SevenNet 0.13.0 was used to calculate elastic constant C11, mean nearest-neighbour distance and bulk modulus at the SevenNet-0 level for 18 crystals that contain molybdenum, and the table reports the values obtained.

| crystal | structure | C11 (GPa) | mean nearest-neighbour distance (Å) | bulk modulus (GPa) |
|---|---|---|---|---|
| MoSn3TeS7 | R3m | 46 | 2.5380 | 29.4 |
| CsMo2Se6 | Fd-3m | 46 | 2.6861 | 35.2 |
| BeMoO4 | I-4 | 108 | 1.6534 | 73.2 |
| SrMoSnO6 | P312 | 162 | 2.0402 | 79.0 |
| CoNiMoSi6 | P3m1 | 193 | 2.3203 | 174.0 |
| MoSiGe | I4mm | 241 | 2.6552 | 190.4 |
| TiCo6Mo | P4/mmm | 298 | 2.5283 | 193.2 |
| TiMoC | I-4m2 | 455 | 2.0781 | 198.4 |
| CuPt2Mo2 | I4mm | 309 | 2.7250 | 217.0 |
| TaWMoP3 | P3m1 | 248 | 2.4738 | 221.3 |
| Nb3Co12Mo | P4/mmm | 274 | 2.5512 | 225.1 |
| NbPt6Mo | P-6m2 | 305 | 2.7831 | 241.0 |
| TaWMo2 | Heusler | 310 | 2.7762 | 253.5 |
| MnFeMo4B4 | P4/m | 391 | 2.1506 | 296.0 |
| CrWMo2N4 | P-3m1 | 443 | 2.1449 | 313.0 |
| Cr2MoN3 | P-3m1 | 339 | 2.0422 | 313.1 |
| HfMo3N4 | P-3m1 | 452 | 2.2007 | 354.8 |
| MoC | rock salt | 476 | 2.1893 | 355.6 |

No clear relation between elastic constant C11 and mean nearest-neighbour distance is seen in this table. Of all entries, NbPt6Mo has the largest mean nearest-neighbour distance, 2.7831 Å, and BeMoO4 the smallest, 1.6534 Å.